## Calculated values of density and effective hole mass for crystals of space group R-3m that contain oxygen

The table lists the density and effective hole mass of 11 crystals of space group R-3m that contain oxygen, which we calculate with PBE in SIESTA 5.4.2.

<table>
<tr><th>crystal</th><th>density (g/cm³)</th><th>hole mass (mₑ)</th></tr>
<tr><td>SrZn3O4</td><td>6.2</td><td>1.176</td></tr>
<tr><td>NaCu3O2</td><td>4.5</td><td>0.903</td></tr>
<tr><td>K2Sn2O3</td><td>3.8</td><td>0.240</td></tr>
<tr><td>Mn2SO</td><td>4.8</td><td>0.409</td></tr>
<tr><td>Rb2Sn2O3</td><td>4.4</td><td>0.256</td></tr>
<tr><td>Zn2Al3GaO8</td><td>4.8</td><td>0.793</td></tr>
<tr><td>Zr3Hf2O10</td><td>7.9</td><td>0.732</td></tr>
<tr><td>Zn2Al3InO8</td><td>5.0</td><td>1.855</td></tr>
<tr><td>Y4Hf3SnO14</td><td>7.0</td><td>1.123</td></tr>
<tr><td>NaCoO2</td><td>4.9</td><td>4.481</td></tr>
<tr><td>Na2Sn2O3</td><td>4.1</td><td>0.254</td></tr>
</table>

The density ranges from 3.8 g/cm³ for K2Sn2O3 to 7.9 g/cm³ for Zr3Hf2O10. As a tendency, the table pairs a higher density with a larger effective hole mass. Zr3Hf2O10 and NaCoO2 go against this tendency. The density of Zr3Hf2O10 is higher (7.9 g/cm³ against 4.9 g/cm³), yet its effective hole mass is smaller (0.732 mₑ against 4.481 mₑ). A second exception involves Y4Hf3SnO14 and Zn2Al3InO8: Y4Hf3SnO14 has the higher density (7.0 g/cm³ against 5.0 g/cm³), yet its effective hole mass is smaller than that of Zn2Al3InO8 (1.123 mₑ against 1.855 mₑ). Down one group, the density follows no single direction: Na2Sn2O3 4.1 g/cm³, K2Sn2O3 3.8 g/cm³, Rb2Sn2O3 4.4 g/cm³.

With PBE, volumes usually come out slightly too large and densities slightly too low.